### Table of minimum optical phonon frequency, mean nearest-neighbour distance and transverse speed of sound: crystals that contain antimony

For 7 crystals that contain antimony, minimum optical phonon frequency, mean nearest-neighbour distance and transverse speed of sound were calculated with PBEsol in VASP, and the table gives the results.

```
crystal,min. optical phonon at Γ (cm⁻¹),mean nearest-neighbour distance (Å),transverse speed of sound (km/s)
K4BeSb2 (R-3m),27.6,2.9978,1.5
ZnSiBiSb (I2_12_12_1),40.8,2.6292,2.0
In3SbAsP (Imm2),38.6,2.6399,2.1
AlIn3Sb2P2 (Amm2),33.2,2.5626,2.3
NiSb (NiAs type),133.3,2.5651,2.5
Ga4Sb2AsP (Pm),46.6,2.4510,2.7
YSbO4 (I4_1/amd),47.2,1.9541,2.9
```

At the ends of the transverse speed of sound range stand K4BeSb2, with 1.5 km/s, and YSbO4, with 2.9 km/s. Where the transverse speed of sound is higher, the mean nearest-neighbour distance is mostly smaller. An exception is In3SbAsP. Its transverse speed of sound, 2.1 km/s, is higher than that of ZnSiBiSb, 2.0 km/s, but its mean nearest-neighbour distance, 2.6399 Å, is larger than the 2.6292 Å of ZnSiBiSb.